**Density of states near the Fermi level and formation energy of crystals that contain calcium**

The table lists the density of states near the Fermi level and formation energy of 10 crystals that contain calcium, as calculated with PBE in GPAW. The mean atomic mass is not a result of the calculations but follows from the chemical formula.

```json
[
  {"crystal": "CaMg2Al2", "structure": "Cm", "DOS within 0.2 eV of the Fermi level (states/eV per atom)": 0.4, "formation energy (eV/atom)": -0.07, "mean atomic mass (u)": 29},
  {"crystal": "SrCaVO4", "structure": "I4mm", "DOS within 0.2 eV of the Fermi level (states/eV per atom)": 0.3, "formation energy (eV/atom)": -2.72, "mean atomic mass (u)": 35},
  {"crystal": "CaAlCdSi2", "structure": "P3m1", "DOS within 0.2 eV of the Fermi level (states/eV per atom)": 0.4, "formation energy (eV/atom)": -0.13, "mean atomic mass (u)": 47},
  {"crystal": "CaGa2", "structure": "P6_3/mmc", "DOS within 0.2 eV of the Fermi level (states/eV per atom)": 0.1, "formation energy (eV/atom)": -0.51, "mean atomic mass (u)": 60},
  {"crystal": "CaCuTeO", "structure": "Cmcm", "DOS within 0.2 eV of the Fermi level (states/eV per atom)": 0.2, "formation energy (eV/atom)": -1.22, "mean atomic mass (u)": 62},
  {"crystal": "CaZnSn2", "structure": "P4/mmm", "DOS within 0.2 eV of the Fermi level (states/eV per atom)": 0.5, "formation energy (eV/atom)": -0.30, "mean atomic mass (u)": 86},
  {"crystal": "CaCdSn2", "structure": "P4/mmm", "DOS within 0.2 eV of the Fermi level (states/eV per atom)": 0.5, "formation energy (eV/atom)": -0.35, "mean atomic mass (u)": 97},
  {"crystal": "CaHgSn2", "structure": "P4/mmm", "DOS within 0.2 eV of the Fermi level (states/eV per atom)": 0.5, "formation energy (eV/atom)": -0.36, "mean atomic mass (u)": 120},
  {"crystal": "Ba3Ca2Bi3", "structure": "P-4m2", "DOS within 0.2 eV of the Fermi level (states/eV per atom)": 0.7, "formation energy (eV/atom)": -0.64, "mean atomic mass (u)": 140},
  {"crystal": "CaTl3", "structure": "Cu3Au type", "DOS within 0.2 eV of the Fermi level (states/eV per atom)": 0.6, "formation energy (eV/atom)": -0.24, "mean atomic mass (u)": 163}
]
```

A general tendency is observed for the density of states near the Fermi level and the mean atomic mass to rise together. An exception is formed by CaMg2Al2 and CaGa2: CaMg2Al2 has the higher density of states near the Fermi level (0.4 states/eV per atom against 0.1 states/eV per atom), yet its mean atomic mass is lower (29 u against 60 u).